Calculated values of the band gaps follow for 10 crystals that contain antimony. The method is WC, and the program is GPAW. The structures used here are those relaxed with PBEsol. Unlike the other columns, the mean atomic mass is fixed by the chemical formula.

```
crystal                band gap (eV)  mean atomic mass (u)
GaB2SbN2 (P3m1)                 0.00                    40
LaRu4Sb12 (Im-3)                0.00                   118
Al3SbPN (P3m1)                  0.00                    41
Ga2SbP (P4/mmm)                 0.00                    73
NbCoSb (half-Heusler)           0.00                    91
Al2BiSb (R3m)                   0.46                    96
Al6Sb5As (Pm)                   0.67                    70
Li3Sb (Fm-3m)                   0.75                    36
NaSbO3 (Cmcm)                   1.03                    39
NaV4SbO12 (P-1)                 1.38                    30
```

Crystals with a larger band gap mostly have a lower mean atomic mass. Compare Al2BiSb with GaB2SbN2: the band gap is 0.46 eV and 0.00 eV, so Al2BiSb has the larger band gap. The mean atomic mass of Al2BiSb (96 u) is nevertheless higher than that of GaB2SbN2 (40 u).